Listed below are 13 crystals that contain tungsten together with their Debye temperature, bulk modulus, Young's modulus and density. These quantities were computed at the PBEsol level, and the unnamed code was used for all calculations.

| crystal | elastic Debye temperature (K) | bulk modulus (GPa) | Young's modulus (GPa) | density (g/cm³) |
|---|---|---|---|---|
| HfTi2WO8 (Pmm2) | 345 | 110.6 | 90 | 4.69 |
| WO3 (Cmcm) | 441 | 166.2 | 185 | 6.91 |
| HfTi2WSi4 (Pm) | 476 | 175.8 | 252 | 8.00 |
| WO3 (P6/mmm) | 572 | 186.1 | 291 | 6.43 |
| HfWSi (I4mm) | 324 | 188.7 | 211 | 13.17 |
| Ti6Co2NiW3 (Cmmm) | 356 | 193.6 | 176 | 9.88 |
| W2MoSi6 (Fmmm) | 656 | 228.3 | 460 | 8.75 |
| Al2WMo5 (P-4m2) | 494 | 244.1 | 341 | 9.97 |
| TaNbW2 (P4/mmm) | 300 | 257.4 | 227 | 16.15 |
| TaNbW2 (F-43m) | 292 | 257.4 | 216 | 16.18 |
| WMoSiN (Pmm2) | 440 | 269.9 | 266 | 10.61 |
| TaWMoC2 (R3m) | 473 | 313.1 | 372 | 13.61 |
| Nb2W2CN3 (P3m1) | 678 | 361.3 | 600 | 12.15 |

A higher Debye temperature is generally accompanied by a higher Young's modulus, although the trend is not strict. An exception is found for HfTi2WO8 and TaNbW2 (F-43m). The Debye temperature of HfTi2WO8 is higher (345 K against 292 K), yet its Young's modulus is lower (90 GPa against 216 GPa). Averaged over the 3 crystals that contain tantalum, the Debye temperature is 355 K. For the rest of the table, the average is 478 K.